Calculated volume per atom, band gap and density for crystals that contain tellurium

Here we give calculated volume per atom, band gap and density for 7 crystals that contain tellurium. All values come from RPBE runs in Quantum ESPRESSO 7.5.

```
crystal     structure  volume per atom (Å³)  band gap (eV)  density (g/cm³)
CdPbTeSe          R3m                 30.36           0.27             7.19
Zr2TeN           Pmm2                 18.88           0.00             7.13
SnPbTeSe       P4/mmm                 33.00           0.00             6.70
La2TeO2        I4/mmm                 23.23           2.07             6.25
Y2TeO2         I4/mmm                 19.95           1.08             5.62
ZnTe      zinc blende                 30.75           1.04             5.21
P2Te         P6_3/mmc                 27.19           0.00             3.86
```

Comparing band gap with volume per atom across the table reveals no clear pattern. Because RPBE usually gives slightly larger volumes than measured, the densities here are likely slightly too low.